The table below covers 11 crystals of space group R-3m that contain phosphorus. For each one it gives the density, elastic constant C33 and elastic constant C11 as I computed them with PET-OMAD-S in UPET.

| crystal | density (g/cm³) | C33 (GPa) | C11 (GPa) |
|---|---|---|---|
| Al3P3N8 | 4.1 | 693.4 | 622.52 |
| Ta2Nb3P5 | 8.3 | 241.8 | 247.03 |
| Al2AsP | 3.9 | 140.2 | 145.52 |
| Al2SbP | 4.5 | 119.9 | 129.15 |
| In2SbP | 6.7 | 81.7 | 98.20 |
| Ca2PCl | 2.5 | 57.0 | 77.77 |
| Al2PCl | 2.7 | 56.3 | 75.25 |
| Sr2PI | 4.2 | 43.2 | 59.50 |
| Cs4HgP2 | 4.4 | 34.8 | 23.33 |
| Ba2PI | 4.6 | 34.3 | 45.79 |
| Rb3La2P3 | 3.0 | 25.9 | 30.10 |

The elastic constant C33 and the elastic constant C11 follow each other fairly well: a higher elastic constant C33 mostly means a higher elastic constant C11, with some exceptions. It doesn't hold for every pair. For Cs4HgP2 I get an elastic constant C33 of 34.8 GPa and an elastic constant C11 of 23.33 GPa, for Ba2PI an elastic constant C33 of 34.3 GPa and an elastic constant C11 of 45.79 GPa, so Cs4HgP2 has the higher elastic constant C33 but its elastic constant C11 is lower. I get the highest elastic constant C33 for Al3P3N8, 693.4 GPa, and the lowest elastic constant C33 for Rb3La2P3, 25.9 GPa. Taking only the 4 crystals that contain aluminium, the average elastic constant C33 is 252.4 GPa. The remaining crystals average 74.1 GPa.